### Minimum direct gap and volume per atom for a set of crystals of space group C2/m

Using VASP 6.6.1 at the HSE06+D3 level, we obtained the minimum direct gap and volume per atom of 13 crystals of space group C2/m, as listed below.

```
crystal      minimum direct gap (eV)  volume per atom (Å³)
InBr3                          3.951                 32.72
AlSbCl6                        4.609                 32.22
InSbS                          2.135                 30.56
Sb2Te2Se                       0.417                 30.53
Bi6Te3Se4S2                    1.547                 30.42
AsCl5                          2.316                 28.48
BiSe2                          1.368                 27.90
SbSe2                          1.426                 27.52
Ga2Se5                         2.353                 25.92
Al2Se5                         2.414                 25.66
Hf2TiSe4S2                     0.988                 23.54
ZrHf4S10                       1.930                 22.84
RuC3Br2O3                      3.591                 20.31
```

The volume per atom and the minimum direct gap do not appear to be related in any systematic way here. Although their volumes per atom are almost equal, 30.56 Å³ for InSbS and 30.53 Å³ for Sb2Te2Se, the minimum direct gaps differ markedly: 2.135 eV against 0.417 eV. The volume per atom ranges from 20.31 Å³ for RuC3Br2O3 to 32.72 Å³ for InBr3. A mean volume per atom of 30.21 Å³ is found for the 4 crystals that contain antimony, and one of 26.42 Å³ for all others.